Phonon-limited resistivity at 300 K and electron–phonon coupling constant for a set of crystals of space group P2_1/m

We ran PBEsol calculations in the unnamed plane-wave code for 6 crystals of space group P2_1/m and report their phonon-limited resistivity at 300 K and electron–phonon coupling constant in the following table.

| crystal | resistivity from phonons at 300 K (μΩ cm) | electron–phonon coupling λ |
|---|---|---|
| NbMo | 5 | 0.315 |
| Al2Cu | 6 | 0.337 |
| WMo | 5 | 0.340 |
| Al2Ni | 20 | 0.422 |
| AuSn | 12 | 0.672 |
| TiMo | 25 | 0.675 |

TiMo has the largest electron–phonon coupling constant in the table, 0.675, and NbMo the smallest, 0.315. In most cases, the crystal with the higher phonon-limited resistivity at 300 K also has the larger electron–phonon coupling constant. Against the tendency, the electron–phonon coupling constant of Al2Cu is smaller than that of WMo (0.337 against 0.340), even though Al2Cu has the higher phonon-limited resistivity at 300 K (6 μΩ cm against 5 μΩ cm).